# Crystals of space group R3m: calculated band gaps

Below we give the band gaps for 6 crystals of space group R3m, as calculated with PBE+D3 in Quantum ESPRESSO 7.5. All calculations use structures that we first relax with PBE. We obtain the mean atomic mass from the chemical formula, not from the calculations.

```
crystal,band gap (eV),mean atomic mass (u)
Ga3InSb4,0.000,101.38
Ga5Sb4P,0.000,86.66
CuSbSe2,0.000,85.81
Al6GaSb7,0.601,77.42
CdS,1.044,72.23
Ga3AlAs4,0.423,66.98
```

A higher mean atomic mass mostly goes with a smaller band gap in this set. The trend does not hold for Al6GaSb7 and Ga3AlAs4. Although the mean atomic mass of Al6GaSb7 is higher (77.42 u against 66.98 u), its band gap is larger (0.601 eV against 0.423 eV).